### Change in volume per atom and distance to the site's neighbours for point defects in crystals that contain oxygen

Here are change in volume per atom and distance to the site's neighbours for 10 point defects in crystals that contain oxygen. The calculations used PET-OMat-S+D3(BJ) and were carried out in UPET.

| crystal | crystal structure | defect | change in volume (%) | mean distance to neighbours (Å) |
|---|---|---|---|---|
| SiO2 | I4/mcm | B-doped, cell of 24 atoms | -2.249 | 1.51 |
| SiSn6O8 | F-43m | Li-doped, cell of 30 atoms | -1.649 | 1.86 |
| ScAl3O6 | R3 | Ti-doped, cell of 40 atoms | -0.795 | 2.04 |
| ZrTi2Pb3O9 | Pm | Nb-doped, cell of 30 atoms | 0.430 | 1.99 |
| CdO | Cmc2_1 | 25% In, +1% biaxial strain in the (11-20) plane | 0.583 | 2.17 |
| LaVO4 | I4_1/amd | 12.5% N | 1.373 | 1.80 |
| Al3GaO6 | R3 | Cd-doped, cell of 40 atoms | 2.832 | 2.25 |
| Sr3Ti2O7 | I4/mmm | Bi-doped, cell of 48 atoms | 3.289 | 2.14 |
| Mg2Sn3O8 | P6_3mc | Au-doped, cell of 26 atoms | 3.350 | 2.23 |
| GeO2 | P4_2/mnm | P-doped, cell of 24 atoms | 7.970 | 2.20 |

The change in volume per atom ranges from -2.249 % for B-doped SiO2 to 7.970 % for P-doped GeO2. Crystals with a larger change in volume per atom mostly have a larger distance to the site's neighbours as well.

Compare LaVO4 with 12.5% N with Ti-doped ScAl3O6. The change in volume per atom of LaVO4 with 12.5% N, 1.373 %, is larger than the -0.795 % of Ti-doped ScAl3O6. The distance to the site's neighbours of LaVO4 with 12.5% N, 1.80 Å, is smaller than the 2.04 Å of Ti-doped ScAl3O6. This goes against the tendency. A further case runs against the tendency. For P-doped GeO2, the change in volume per atom is 7.970 %, and for Cd-doped Al3GaO6 it is 2.832 %. The distance to the site's neighbours of P-doped GeO2 is smaller, at 2.20 Å compared to 2.25 Å for Cd-doped Al3GaO6.